### Computed volume per atom, density and minimum direct gap of crystals of space group Pmma

Using SIESTA 5.4.2 with LDA, the volume per atom, density and minimum direct gap were calculated for 7 crystals of space group Pmma, and the table below presents them side by side. While the other values are calculated, the mean atomic mass simply follows from the chemical formula of each crystal.

```
crystal,volume per atom (Å³),density (g/cm³),minimum direct gap (eV),mean atomic mass (u)
TiSiO4,20.1,1.923,3.4,23
ZrSiO4,22.8,2.228,4.2,31
SnSiO4,22.2,2.625,2.0,35
Si3Ge,20.6,3.166,0.6,39
HfSiO4,22.4,3.348,4.6,45
SiGe,21.2,3.945,0.5,50
WMoTe4,24.4,8.980,0.8,132
```

WMoTe4 stands out with a density of 8.980 g/cm³, the highest in the table, while the density of TiSiO4, at 1.923 g/cm³, is the lowest. Sorting the crystals by density gives exactly the same order as sorting them by mean atomic mass, without a single exception.

With LDA, volumes are usually slightly smaller than measured, and this leads to densities that are slightly too high.